This exercise uses 11 crystals that contain rhodium. Their longitudinal speed of sound, elastic constant C13 and elastic constant C44 come from calculations with PBEsol in Quantum ESPRESSO 7.5.

<table>
<tr><th>crystal</th><th>longitudinal speed of sound (km/s)</th><th>C13 (GPa)</th><th>C44 (GPa)</th></tr>
<tr><td>BaRh2P2 (I4/mmm)</td><td>4.893</td><td>59.57</td><td>39.19</td></tr>
<tr><td>LiRhO2 (R-3m)</td><td>5.610</td><td>75.62</td><td>35.09</td></tr>
<tr><td>RhPb (P6/mmm)</td><td>4.093</td><td>75.68</td><td>52.52</td></tr>
<tr><td>LaRh2Si2 (I4/mmm)</td><td>5.764</td><td>95.56</td><td>101.87</td></tr>
<tr><td>Al3NiRhRu (P4mm)</td><td>6.830</td><td>129.16</td><td>119.73</td></tr>
<tr><td>Al2CuRh (P4/mmm)</td><td>6.133</td><td>144.40</td><td>111.43</td></tr>
<tr><td>Al2NiRh (P4/mmm)</td><td>6.515</td><td>162.50</td><td>123.44</td></tr>
<tr><td>Al2RhIr (P4/mmm)</td><td>5.797</td><td>180.81</td><td>129.26</td></tr>
<tr><td>NiRh3 (P-6m2)</td><td>5.942</td><td>190.18</td><td>77.96</td></tr>
<tr><td>NbCo2Rh (P4/mmm)</td><td>6.719</td><td>190.85</td><td>191.48</td></tr>
<tr><td>TaRh2Ir (P4/mmm)</td><td>5.818</td><td>216.68</td><td>229.39</td></tr>
</table>

Of all the crystals, TaRh2Ir has the highest elastic constant C44. It is 229.39 GPa. At the other end stands LiRhO2, with 35.09 GPa. The elastic constant C44 and the elastic constant C13 mostly rise together. A crystal with a higher elastic constant C44 usually has a higher elastic constant C13. The trend has exceptions. One is Al3NiRhRu. Its elastic constant C44 is 119.73 GPa, above the 77.96 GPa of NiRh3. But its elastic constant C13, 129.16 GPa, is lower than the 190.18 GPa of NiRh3.